### Crystals of three elements: volume per atom and density

In this exercise we work with 7 crystals of three elements, whose volume per atom and density were computed at the AM05 level in VASP 6.6.1. Only the mean atomic mass was obtained without calculation, simply from the formula.

\begin{tabular}{lrrr}
\hline
crystal & volume per atom (Å³) & density (g/cm³) & mean atomic mass (u) \\
\hline
Sc2GaN3 (Cmc2\_1) & 12.490 & 4.468 & 34 \\
GaCuO2 (P6\_3/mmc) & 10.964 & 6.258 & 41 \\
K2PbO3 (Cmcm) & 19.150 & 4.818 & 56 \\
Cs2SnCl6 (Fm-3m) & 33.905 & 3.250 & 66 \\
CeCu2Ge2 (I4/mmm) & 16.794 & 8.157 & 82 \\
Ta2NbN3 (R32) & 10.662 & 12.896 & 83 \\
Ta3CrC2 (P6\_3/mmc) & 12.441 & 13.767 & 103 \\
\hline
\end{tabular}

Of all entries, Cs2SnCl6 shows the largest volume per atom (33.905 Å³), while Ta2NbN3 shows the smallest (10.662 Å³). If the rows are compared pairwise, the one with the higher density usually has the smaller volume per atom. Compare K2PbO3 with Sc2GaN3. With 4.818 g/cm³ against 4.468 g/cm³, K2PbO3 has the higher density, and still its volume per atom is larger: 19.150 Å³ against 12.490 Å³. Comparing K2PbO3 with Sc2GaN3, we see that K2PbO3 has the larger volume per atom and yet the higher density. This follows from its heavier atoms, 56 u on average against 34 u, because density is mean atomic mass over volume per atom.